**The volume per atom, formation energy and minimum direct gap of crystals of space group C2/m**

We consider here 8 crystals of space group C2/m, whose volume per atom, formation energy and minimum direct gap were computed with PBEsol in VASP and are listed in the table that follows.

| crystal | volume per atom (Å³) | formation energy (eV/atom) | minimum direct gap (eV) |
|---|---|---|---|
| TaSeN | 19.4 | −0.7115 | 0.5 |
| YSc6InN8 | 11.8 | −1.7388 | 0.3 |
| Pb10SeS9 | 26.0 | −0.5509 | 0.2 |
| Cs4NiPdSb4 | 37.0 | −0.4296 | 0.6 |
| Ba2CaB2O6 | 13.7 | −2.9315 | 4.1 |
| Sr2TaInO6 | 13.4 | −2.7912 | 4.0 |
| Lu2ScAlO6 | 11.0 | −3.4411 | 3.8 |
| La4GaAgO8 | 14.6 | −2.7376 | 1.5 |

No crystal in the table exceeds Cs4NiPdSb4 in volume per atom (37.0 Å³), and none falls below Lu2ScAlO6 (11.0 Å³). There is a general tendency for the volume per atom to be larger in those crystals whose formation energy is higher. Compare YSc6InN8 with Ba2CaB2O6. With −1.7388 eV/atom against −2.9315 eV/atom, YSc6InN8 has a higher formation energy, yet its volume per atom of 11.8 Å³ is smaller than the 13.7 Å³ of Ba2CaB2O6.

It should be borne in mind that such calculations say nothing about whether every one of these crystals can be synthesised. Some are purely hypothetical.